The entries in the table are the distance to the site's neighbours and change in volume per atom of 16 point defects in crystals that contain calcium, computed with SevenNet-0 in SevenNet.

| crystal | crystal structure | defect | mean distance to neighbours (Å) | change in volume (%) |
|---|---|---|---|---|
| CaRhO3 | Cmcm | 5.56% N | 1.86 | 0.38 |
| CaCo4O8 | R-3m | F-doped, cell of 26 atoms | 2.02 | 0.29 |
| Ca3Hf3Al2C2 | P-4m2 | 16.7% W | 2.16 | -1.97 |
| Ca6PtO8 | Fm-3m | N-doped, cell of 60 atoms | 2.36 | 0.50 |
| Ca3LaSi8 | P-4m2 | 6.25% Al | 2.43 | 0.49 |
| CaAlSi | P-6m2 | Ge-doped, cell of 24 atoms | 2.47 | 0.45 |
| CaBe2Ge2 | P4/nmm | Al-doped, cell of 30 atoms | 2.50 | 2.13 |
| CaMgNi4 | F-43m | Cu-doped, cell of 24 atoms | 2.50 | 0.73 |
| CaPd2Ge2 | I4/mmm | As-doped, cell of 25 atoms | 2.57 | 0.15 |
| Ca3Cu8 | Im-3m | 6.25% Cd | 2.64 | 3.70 |
| Ca2GeSn | Amm2 | 12.5% In | 2.77 | 0.13 |
| Ca2ZnP2 | I4/mmm | Na-doped, cell of 25 atoms | 3.02 | 0.72 |
| CaSe | rock salt | Te-doped, cell of 32 atoms | 3.07 | 1.62 |
| SrCa2MgPb2 | Pmn2_1 | 25% Ga | 3.11 | -3.52 |
| Ca2TeSe | R-3m | Cl-doped, cell of 28 atoms | 3.15 | 0.14 |
| CaAl2 | cubic Laves | 25% Zr | 3.26 | -5.64 |

No clear trend links the change in volume per atom to the distance to the site's neighbours among the entries listed.